Listed below are 11 crystals that contain lanthanum together with their elastic constant C11, maximum zone-centre phonon frequency without LO shift and transverse speed of sound. All values were calculated with PET-OMat-S using UPET.

```
crystal    structure  C11 (GPa)  max. phonon at Γ, no LO shift (cm⁻¹)  transverse speed of sound (km/s)
LaH2        fluorite         84                                953.05                              2.46
La2FeCoO6      Fm-3m        322                                699.80                              3.69
LaAl2BiO6     P4/mmm        315                                676.22                              4.01
La2TiRuO6        R-3        290                                660.60                              2.95
LaFe2BiO6         R3        247                                644.38                              2.93
LaYAl4Rh6     P6/mmm        226                                412.54                              3.05
LaNi2PbS6      Fm-3m        122                                368.56                              1.43
La2Al3Fe        R-3m        119                                297.89                              2.67
La3MnBr3       Pm-3m         88                                157.59                              1.95
LaZn       CsCl type         53                                112.77                              1.67
La2CuAg       P4/mmm         76                                104.14                              1.62
```

- The maximum zone-centre phonon frequency without LO shift of LaH2, 953.05 cm⁻¹, is the highest value in the table. At the other end, 104.14 cm⁻¹ is obtained for La2CuAg.
- A tendency can be seen for the maximum zone-centre phonon frequency without LO shift to be higher in crystals whose transverse speed of sound is higher.
- LaYAl4Rh6 and LaH2 go against this. Although the transverse speed of sound of LaYAl4Rh6 (3.05 km/s) is higher than that of LaH2 (2.46 km/s), a lower maximum zone-centre phonon frequency without LO shift is obtained for LaYAl4Rh6: 412.54 cm⁻¹ against 953.05 cm⁻¹.
- Averaged over the 4 crystals that contain oxygen, the maximum zone-centre phonon frequency without LO shift is 670.25 cm⁻¹. For the remaining crystals, the average is 343.79 cm⁻¹.